The mean nearest-neighbour distance and surface energy of 15 films with (010) faces were calculated with PET-MAD-S 1.6, using UPET 0.3.1, and are collected in the table.

```
crystal          crystal structure    film  mean nearest-neighbour distance (Å)  surface energy (J/m²)
TaW(010)                      Cmmm  13.7 Å                                2.749                   2.91
YPt(010)                      Pnma   6.7 Å                                2.846                   1.44
AlGa3InAs5(010)               Imm2   6.1 Å                                2.472                   0.72
Ti3SeS2(010)                    Cm   6.5 Å                                2.438                   1.52
Ta2NbCN2(010)                 Amm2  13.8 Å                                2.070                   3.17
Ta2VC3(010)                   Immm  10.9 Å                                2.107                   1.56
TiSi(010)                     Cmmm  10.5 Å                                2.613                   1.29
BaCa2F6(010)                  Immm   5.8 Å                                2.399                   0.85
ZrHfSi2(010)                P2_1/m   3.8 Å                                2.558                   1.96
Cu3Pt(010)                    C2/m   5.4 Å                                2.484                   1.97
CuAgS(010)                    Cmcm  10.1 Å                                2.274                   0.44
Cu2GeSe3(010)                   Cc   6.0 Å                                2.356                   0.37
RhSi(010)                   P2_1/c   4.6 Å                                2.333                   1.63
TiSiGe(010)                   Fdd2   4.3 Å                                2.463                   1.68
WMo(010)                      Cmmm   6.7 Å                                2.677                   3.27
```

The mean nearest-neighbour distance shows no systematic dependence on the surface energy among these crystals. Averaged over the 3 crystals that contain tantalum, the surface energy is 2.55 J/m². For the remaining crystals, the mean is 1.43 J/m².